Calculations with PBEsol in VASP 6.6.1 gave the formation energy, mean nearest-neighbour distance and density of states near the Fermi level of 10 crystals that contain ruthenium. The table shows the results.

| crystal | formation energy (eV/atom) | mean nearest-neighbour distance (Å) | DOS within 0.2 eV of the Fermi level (states/eV per atom) |
|---|---|---|---|
| Nb2CoRu (P4/mmm) | −0.11 | 2.660 | 1.112 |
| Ti3AlRu2 (P4/mmm) | −0.60 | 2.639 | 0.623 |
| NbCoAgRu (Pmmm) | 0.09 | 2.638 | 0.679 |
| Co2NiRu3 (Cmmm) | 0.16 | 2.536 | 1.245 |
| NiRu (P-3m1) | 0.10 | 2.490 | 1.430 |
| Pt3RuSi3Ge (R3) | −0.48 | 2.475 | 0.389 |
| Co4NiRuGe4 (P4/mmm) | −0.11 | 2.456 | 0.919 |
| FeNiRuSi6 (Imm2) | −0.44 | 2.312 | 0.343 |
| HfRuPb2O6 (I4/m) | −1.86 | 2.117 | 0.302 |
| ZrRuPb2O6 (R3m) | −1.81 | 2.103 | 0.302 |

We can split the table in two. The 4 crystals that contain cobalt average 0.989 states/eV per atom in density of states near the Fermi level. The others average 0.565 states/eV per atom. The formation energy tends to follow the density of states near the Fermi level. When the density of states near the Fermi level is higher, the formation energy is mostly higher. An exception is Ti3AlRu2. Its density of states near the Fermi level of 0.623 states/eV per atom is higher than the 0.343 states/eV per atom of FeNiRuSi6. Its formation energy of −0.60 eV/atom is lower than the −0.44 eV/atom of FeNiRuSi6.